### Sheets that contain selenium and their calculated ionisation energy, electron affinity and minimum direct gap

The table below lists the ionisation energy, electron affinity and minimum direct gap of 6 sheets that contain selenium, calculated with LDA in SIESTA. Prior to these calculations, the geometries were relaxed with rVV10.

```
crystal              form  ionisation energy (eV)  electron affinity (eV)  minimum direct gap (eV)
Sc2Ge2Se5    single layer                   6.265                     5.2                    1.088
GeSnSb4Se8   single layer                   5.592                     5.2                    0.818
PbAs2Te2Se2      2 layers                   5.109                     4.7                    0.457
Bi4Se3S3     single layer                   5.652                     4.7                    1.089
SnSe             2 layers                   4.724                     3.9                    1.008
Ge2SeS       single layer                   5.024                     3.6                    1.405
```

There is a tendency for the ionisation energy to increase along with the electron affinity: crystals with a larger electron affinity mostly have a higher ionisation energy. Not all crystals follow this pattern. The electron affinity is larger for GeSnSb4Se8 (5.2 eV) than for Bi4Se3S3 (4.7 eV), whereas the ionisation energy of GeSnSb4Se8 (5.592 eV) is lower than that of Bi4Se3S3 (5.652 eV).